Table: minimum direct gap and ionisation energy of films that contain oxygen

Calculated minimum direct gap and ionisation energy for 10 films that contain oxygen are tabulated here. Method: AM05, program: SIESTA. Geometries come from an earlier relaxation with PBEsol.

\begin{tabular}{lrrrr}
\hline
crystal & crystal structure & film & minimum direct gap (eV) & ionisation energy (eV) \\
\hline
Ge2PNO(010) & Cc & 9.3 Å & 1.3 & 5.524 \\
TaNO(001) & P2\_1/c & 10.2 Å & 1.8 & 6.673 \\
TaNbO5(010) & Cm & 5.8 Å & 2.4 & 5.922 \\
Ga2O3(0001) & R-3c & 4.5 Å & 2.5 & 6.128 \\
LuYO3(11-20) & P6\_3/mmc & 7.3 Å & 2.9 & 4.215 \\
Al2O3(11-20) & R3m & 9.0 Å & 3.5 & 6.712 \\
ZrO2(010) & Pnma & 6.8 Å & 3.5 & 5.565 \\
ZrGeO4(001) & – & 10 Å, O at the surface & 3.8 & 7.255 \\
HfO2(100) & Pca2\_1 & 5.2 Å & 4.1 & 7.227 \\
YTaO4(010) & P2/c & 5.4 Å & 4.6 & 7.437 \\
\hline
\end{tabular}

Where the minimum direct gap is larger, the ionisation energy is higher in most cases. The comparison between LuYO3(11-20) and TaNO(001) breaks the pattern. The minimum direct gap is 2.9 eV for LuYO3(11-20) and 1.8 eV for TaNO(001), but the ionisation energy of LuYO3(11-20), 4.215 eV, is lower than the 6.673 eV found for TaNO(001). YTaO4(010) has the highest ionisation energy (7.437 eV), LuYO3(11-20) the lowest (4.215 eV).